Density of states near the Fermi level, outward shift of the neighbours, defect formation energy and maximum shift of a host atom in point defects in crystals that contain carbon

Listed below are 12 point defects in crystals that contain carbon with their density of states near the Fermi level, outward shift of the neighbours, defect formation energy and maximum shift of a host atom, as computed with r2SCAN in the unnamed plane-wave code.

```
crystal     crystal structure                                                    defect  DOS within 0.4 eV of the Fermi level (states/eV per atom)  mean outward shift of neighbours (Å)  defect formation energy (eV)  max. shift of a host atom (Å)
Si3GeSn2C4                R3m          Ge-on-C antisite (site 3 of 4), cell of 30 atoms                                                       0.09                                  0.27                           0.1                           0.29
HfTi2CN2                 Imm2                Ti vacancy (site 2 of 2), cell of 29 atoms                                                       0.27                                  0.12                           4.3                           0.15
ZrTa3C4                P2_1/m                Ta vacancy (site 2 of 3), cell of 31 atoms                                                       0.23                                  0.08                           4.7                           0.12
LaYNi2C4                 Pmm2                        La-on-Y antisite, cell of 32 atoms                                                       0.33                                  0.08                           0.3                           0.15
Si2GeC                   P3m1         Ge-on-Si antisite (4-fold site), cell of 36 atoms                                                       0.16                                  0.05                           0.6                           0.06
Ta2WMoC4                 Amm2  C vacancy (next to 2 Mo, 3 Ta and 1 W), cell of 23 atoms                                                       0.46                                  0.04                           1.4                           0.05
ZrTa5C6                 P-3m1                 C vacancy (site 1 of 3), cell of 47 atoms                                                       0.28                                  0.04                           0.9                           0.04
Ti2AlC               P6_3/mmc                       Al-on-Ti antisite, cell of 32 atoms                                                       0.37                                  0.03                           1.9                           0.03
HfNbCN                    R3m                       Hf-on-Nb antisite, cell of 28 atoms                                                       0.28                                  0.00                          −1.3                           0.06
TaSi4C5                  P3m1                 C vacancy (site 1 of 5), cell of 39 atoms                                                       0.15                                 −0.16                           0.9                           0.19
GePb3C2                  P3m1                              Ge vacancy, cell of 23 atoms                                                       0.24                                 −0.34                          −1.2                           0.71
Si2GeSnC2                P3m1                Ge vacancy (site 1 of 2), cell of 47 atoms                                                       0.09                                 −0.43                           0.1                           0.46
```

- The table shows a tendency for the maximum shift of a host atom and the density of states near the Fermi level to vary in opposite directions.
- Although the Ti vacancy in HfTi2CN2 has a larger maximum shift of a host atom than the Ge-on-Si antisite in Si2GeC (0.15 Å and 0.06 Å), its density of states near the Fermi level of 0.27 states/eV per atom is higher than the 0.16 states/eV per atom of the Ge-on-Si antisite in Si2GeC.
- Averaged over the 4 crystals that contain silicon, the density of states near the Fermi level is 0.12 states/eV per atom. Over the other crystals it is 0.31 states/eV per atom.

Defect energies are stated for neutral defects, with the pure elements as the reservoir for atoms added or removed.